# The distance to the site's neighbours and density of states near the Fermi level of point defects in crystals that contain molybdenum

The table below lists the distance to the site's neighbours and density of states near the Fermi level of 9 point defects in crystals that contain molybdenum, all of which were calculated with r2SCAN in the unnamed code.

| crystal | crystal structure | defect | mean distance to neighbours (Å) | DOS within 0.4 eV of the Fermi level (states/eV per atom) |
|---|---|---|---|---|
| RuMo | WC type | Cr-doped, cell of 36 atoms | 2.69 | 0.9 |
| Mo5Ge3 | I4/mcm | 8.33% In | 2.74 | 0.6 |
| MoN | Amm2 | W-doped, −3% biaxial strain in the (10-10) plane, cell of 32 atoms | 2.12 | 0.5 |
| W3Mo2 | I4/mmm | Ti-doped, cell of 25 atoms | 2.74 | 0.4 |
| MoB2 | P6_3/mmc | 12.5% C | 1.70 | 0.4 |
| NbW2Mo2C5 | P3m1 | Mn-doped, cell of 40 atoms | 2.15 | 0.3 |
| Al5Mo | R-3c | Ni-doped, cell of 48 atoms | 2.72 | 0.2 |
| MoP2 | Cmc2_1 | Ti-doped, cell of 36 atoms | 2.52 | 0.2 |
| MoSiGe | Pmn2_1 | 12.5% Al | 2.73 | 0.2 |

Although the distance to the site's neighbours of Cr-doped RuMo (2.69 Å) is very close to that of Ni-doped Al5Mo (2.72 Å), the two differ clearly in density of states near the Fermi level, with 0.9 states/eV per atom against 0.2 states/eV per atom. The distance to the site's neighbours and the density of states near the Fermi level do not appear to be connected in any clear way for these crystals.